**Table of longitudinal speed of sound and elastic constant C13 for crystals of three elements**

The table lists the longitudinal speed of sound and elastic constant C13 of 10 crystals of three elements, calculated with r2SCAN in the unnamed plane-wave code.

| crystal | structure | longitudinal speed of sound (km/s) | C13 (GPa) |
|---|---|---|---|
| Si4GeC5 | P3m1 | 11.2 | 52.35 |
| Sc2AlN3 | I4/mmm | 10.3 | 134.86 |
| Y2CuO4 | I4/mmm | 6.5 | 56.98 |
| Li2ZrF6 | P-31m | 5.7 | 47.21 |
| Li2NbF6 | P-31m | 5.4 | 48.74 |
| Li2HfF6 | P-31m | 4.9 | 47.16 |
| Ga2In5As7 | R3m | 4.3 | 32.90 |
| Ga2In5Sb7 | R3m | 3.7 | 25.42 |
| GaIn6Sb7 | R3 | 3.7 | 23.99 |
| KGdTe2 | R-3m | 3.2 | 17.72 |

In terms of longitudinal speed of sound, Si4GeC5 comes top with 11.2 km/s and KGdTe2 bottom with 3.2 km/s. Where the longitudinal speed of sound is higher, the elastic constant C13 is usually higher too, although the relation is not strict. Compare Si4GeC5 and Sc2AlN3: the longitudinal speed of sound is higher for Si4GeC5 (11.2 km/s as opposed to 10.3 km/s), yet the elastic constant C13 of Si4GeC5 is lower, at 52.35 GPa against 134.86 GPa. The 3 crystals that contain indium have a mean longitudinal speed of sound of 3.9 km/s. For the remainder the mean is 6.7 km/s.